Computed net spin moments per atom across crystals that contain oxygen

Below are 14 crystals that contain oxygen with their net spin moments per atom, as calculated using CP2K 2026.2 with LDA. All geometries come from an earlier relaxation with PBE. Mean atomic masses were derived from the formulas, not obtained from the calculations.

```
crystal,mean atomic mass (u),net moment per atom (μB)
MnGeO3 (R3c),35.11,0.0
LaCr2BO6 (R32),34.97,0.0
AlFe2BiO6 (R3),44.36,0.0
Cr2SiO4 (Fddd),28.01,0.0
CrFeO3 (R32),31.17,0.0
Al4CdCuO8 (F-43m),29.42,0.1
La4Al3FeO12 (Im-3m),44.22,0.2
AlFeBi2O6 (R3),59.68,0.5
Ni2SiO4 (spinel),29.92,0.6
MnTlO3 (R3c),61.46,0.7
FeGeO3 (C2/c),35.29,0.8
Co2SiO4 (spinel),29.99,0.9
MgCr2O4 (spinel),27.47,0.9
CdFe2O4 (spinel),41.16,1.4
```

No clear relation between net spin moment per atom and mean atomic mass shows up in this table.